### Survey of density and formation energy in crystals that contain nickel

This table collects the density and formation energy of 14 crystals that contain nickel. The values come from PET-OMat-S calculations carried out in UPET. Unlike the other columns, the mean atomic mass requires no calculation, only the formula.

```json
[
  {"crystal": "NiW", "structure": "P4/mmm", "mean atomic mass (u)": 121.27, "density (g/cm³)": 15.1, "formation energy (eV/atom)": 0.08},
  {"crystal": "Co2Ni4Pt3", "structure": "C2/m", "mean atomic mass (u)": 104.21, "density (g/cm³)": 13.8, "formation energy (eV/atom)": -0.08},
  {"crystal": "Co4NiCu2Pt", "structure": "P2/m", "mean atomic mass (u)": 77.07, "density (g/cm³)": 10.8, "formation energy (eV/atom)": 0.08},
  {"crystal": "Fe2Ni3Pd2Ru", "structure": "Pmm2", "mean atomic mass (u)": 75.21, "density (g/cm³)": 9.8, "formation energy (eV/atom)": 0.05},
  {"crystal": "Al6NiPt3", "structure": "P3m1", "mean atomic mass (u)": 80.58, "density (g/cm³)": 8.5, "formation energy (eV/atom)": -0.89},
  {"crystal": "CeNiAs", "structure": "P6_3/mmc", "mean atomic mass (u)": 91.25, "density (g/cm³)": 7.9, "formation energy (eV/atom)": -1.02},
  {"crystal": "Co2NiSiGe", "structure": "P-6m2", "mean atomic mass (u)": 55.45, "density (g/cm³)": 7.4, "formation energy (eV/atom)": -0.27},
  {"crystal": "ZrNiGe2", "structure": "Pmn2_1", "mean atomic mass (u)": 73.79, "density (g/cm³)": 7.4, "formation energy (eV/atom)": -0.45},
  {"crystal": "In5Ni3Sn3Sb", "structure": "Amm2", "mean atomic mass (u)": 102.34, "density (g/cm³)": 7.4, "formation energy (eV/atom)": -0.08},
  {"crystal": "TiNi", "structure": "P2_1/m", "mean atomic mass (u)": 53.28, "density (g/cm³)": 6.4, "formation energy (eV/atom)": -0.40},
  {"crystal": "Al2Ni3P", "structure": "R-3m", "mean atomic mass (u)": 43.50, "density (g/cm³)": 6.0, "formation energy (eV/atom)": -0.48},
  {"crystal": "NiSi", "structure": "NiAs type", "mean atomic mass (u)": 43.39, "density (g/cm³)": 5.6, "formation energy (eV/atom)": -0.38},
  {"crystal": "Al5NiAg2", "structure": "Pmm2", "mean atomic mass (u)": 51.17, "density (g/cm³)": 5.4, "formation energy (eV/atom)": -0.10},
  {"crystal": "Na2NiCl4", "structure": "Pbam", "mean atomic mass (u)": 35.21, "density (g/cm³)": 2.7, "formation energy (eV/atom)": -1.43}
]
```

The highest density in the table belongs to NiW (15.1 g/cm³), the lowest to Na2NiCl4 (2.7 g/cm³). Where the mean atomic mass is higher, the density is mostly higher too. In5Ni3Sn3Sb and Fe2Ni3Pd2Ru depart from this. In5Ni3Sn3Sb has the higher mean atomic mass (102.34 u against 75.21 u), yet its density is lower (7.4 g/cm³ against 9.8 g/cm³). Density is the mean atomic mass over the volume per atom. The atoms of In5Ni3Sn3Sb are heavier, but its volume per atom, 23.015 Å³, exceeds that of Fe2Ni3Pd2Ru, 12.681 Å³, by enough to make In5Ni3Sn3Sb the less dense crystal. A further exception is CeNiAs, which has a higher mean atomic mass than Co4NiCu2Pt (91.25 u against 77.07 u), yet its density is lower: 7.9 g/cm³ against 10.8 g/cm³. CeNiAs is less dense than Co4NiCu2Pt even though its atoms are heavier. The reason is the volume per atom: 19.165 Å³ for CeNiAs against 11.844 Å³ for Co4NiCu2Pt. Density equals the mean atomic mass divided by this volume. Averaged over the 3 crystals that contain platinum, the density is 11.0 g/cm³. The remaining crystals average 7.4 g/cm³. The mean atomic mass hardly separates Co2Ni4Pt3 (104.21 u) from In5Ni3Sn3Sb (102.34 u). Their densities, 13.8 g/cm³ and 7.4 g/cm³, differ distinctly.